Calculations with SevenNet-l3i5 in SevenNet give the substitution energy and distance to the site's neighbours of 12 cadmium-doped crystals. The table collects the results.

| crystal | crystal structure | defect | substitution energy (eV) | mean distance to neighbours (Å) |
|---|---|---|---|---|
| ZnGeO3 | Pnma | Cd-doped, cell of 40 atoms | 0.893 | 2.235 |
| Ga3AlAs4 | Pm-3m | Cd-doped, cell of 32 atoms | 0.564 | 2.836 |
| AlGaInP3 | P3m1 | Cd-doped, +1% biaxial strain in the (0001) plane, cell of 24 atoms | 0.567 | 2.509 |
| AlGaSbAs | P3m1 | Cd-doped, cell of 36 atoms | 0.523 | 2.756 |
| ZnPd6Pb | P4/mmm | Cd-doped, cell of 32 atoms | 0.033 | 2.857 |
| Li | R-3m | Cd-doped, cell of 48 atoms | -0.752 | 3.001 |
| GaInTe2 | I4/mcm | Cd-doped, cell of 32 atoms | 0.383 | 3.539 |
| InAlN2 | P3m1 | Cd-doped, cell of 32 atoms | 4.185 | 2.244 |
| AlCu | C2/m | Cd-doped, cell of 30 atoms | 0.448 | 2.819 |
| Si3N4 | P6_3/m | Cd-doped, cell of 42 atoms | 7.815 | 2.103 |
| GaInCuAgSe4 | I-4 | Cd-doped, cell of 32 atoms | -0.535 | 2.679 |
| MnB2 | P6/mmm | Cd-doped, cell of 24 atoms | 3.875 | 2.472 |

The substitution energy and the distance to the site's neighbours tend to move in opposite directions. Where the substitution energy is higher, the distance to the site's neighbours is mostly smaller. Cd-doped Ga3AlAs4 is an exception. Its substitution energy is higher than that of Cd-doped GaInCuAgSe4 (0.564 eV against -0.535 eV). Yet its distance to the site's neighbours, 2.836 Å, is larger than that of Cd-doped GaInCuAgSe4, 2.679 Å. At the top of the range lies Cd-doped GaInTe2, with a distance to the site's neighbours of 3.539 Å. At the bottom lies Cd-doped Si3N4, with 2.103 Å. The defects are neutral. Their energies refer to atoms exchanged with the pure elements.